**Results for sheets that contain tungsten: mean nearest-neighbour distance and ionisation energy**

Calculations with PBEsol in VASP provided the mean nearest-neighbour distance and ionisation energy of the 9 sheets that contain tungsten collected in the following table.

| crystal | mean nearest-neighbour distance (Å) | ionisation energy (eV) |
|---|---|---|
| W2MoO6 | 2.029 | 6.481 |
| W3MoO8 | 2.032 | 6.465 |
| WMo3S8 | 2.392 | 5.882 |
| WMo2S6 | 2.393 | 5.861 |
| NbReWS6 | 2.392 | 5.750 |
| W2MoSe2S4 | 2.422 | 5.561 |
| Nb2WSe6 | 2.557 | 5.465 |
| WMo2Se6 | 2.518 | 5.285 |
| W3MoTe8 | 2.710 | 4.800 |

In general, the ionisation energy tends to be lower where the mean nearest-neighbour distance is larger. WMo2S6 and NbReWS6 do not follow the tendency. The mean nearest-neighbour distance is 2.393 Å for WMo2S6 and 2.392 Å for NbReWS6, so larger for WMo2S6, while the ionisation energy of WMo2S6 (5.861 eV) is higher than that of NbReWS6 (5.750 eV). Of all the entries, W2MoO6 shows the highest ionisation energy (6.481 eV), while W3MoTe8 shows the lowest ionisation energy (4.800 eV).